# Table of maximum zone-centre phonon frequency without LO shift, volume per atom and minimum optical phonon frequency for crystals of four elements

I calculated the maximum zone-centre phonon frequency without LO shift, volume per atom and minimum optical phonon frequency of 17 crystals of four elements with MACE-MPA-0+D3(BJ), using MACE 0.3.16, and collected the results in the following table. The column with the mean atomic mass was added from the formulas and was not an output of the calculations.

| crystal | structure | max. phonon at Γ, no LO shift (cm⁻¹) | mean atomic mass (u) | volume per atom (Å³) | min. optical phonon at Γ (cm⁻¹) |
|---|---|---|---|---|---|
| CsRbPb2Cl6 | P4/mmm | 267.6 | 85 | 36.4 | -27 |
| Bi2SBr2O | P-4m2 | 338.6 | 104 | 23.4 | -93 |
| Cu6Hg3As4S12 | R3 | 355.1 | 67 | 20.1 | 35 |
| Zn3Hg3Te5O | P3m1 | 461.1 | 121 | 29.3 | -228 |
| BeCd2HgS4 | Pmm2 | 505.9 | 70 | 21.9 | 27 |
| Y2ScInN4 | P2/m | 573.0 | 49 | 13.1 | 112 |
| SrMnSeO6 | P312 | 651.0 | 35 | 12.8 | 122 |
| Sr2VBiO6 | I4/m | 690.9 | 53 | 14.0 | -82 |
| SrYGaO4 | I4mm | 694.6 | 44 | 12.7 | -71 |
| Ba3ZrSn2O9 | Cmmm | 708.2 | 59 | 14.6 | 78 |
| ScNbPb2O6 | Pmm2 | 708.9 | 65 | 14.1 | -96 |
| Ba3Ti2SnO9 | Cmmm | 716.6 | 51 | 13.3 | -238 |
| LuScAl2O6 | R3 | 737.5 | 37 | 9.9 | 135 |
| Ba3ZrHf2O9 | Cmmm | 759.8 | 67 | 14.8 | 80 |
| Ti2InAgO6 | I-42m | 782.4 | 41 | 11.2 | -193 |
| Hf2TiVO8 | Cm | 875.5 | 49 | 13.4 | 74 |
| CsCdP3O6 | R3 | 1024.3 | 39 | 17.6 | 64 |

When the crystals were compared, those with a larger volume per atom mostly also had a higher mean atomic mass. This did not hold for CsCdP3O6 and Ba3Ti2SnO9. The volume per atom of CsCdP3O6 was larger, 17.6 Å³ against 13.3 Å³, yet its mean atomic mass was lower, 39 u against 51 u.

The 3 crystals that contain mercury had a mean volume per atom of 23.8 Å³, while the mean for the remaining crystals was 15.8 Å³. The largest volume per atom in the table was found for CsRbPb2Cl6, at 36.4 Å³, while the smallest volume per atom was that of LuScAl2O6, at 9.9 Å³.

When the phonon calculation gave an imaginary frequency, we wrote it in the table as a negative value. This indicated that the structure was not stable in the form we used.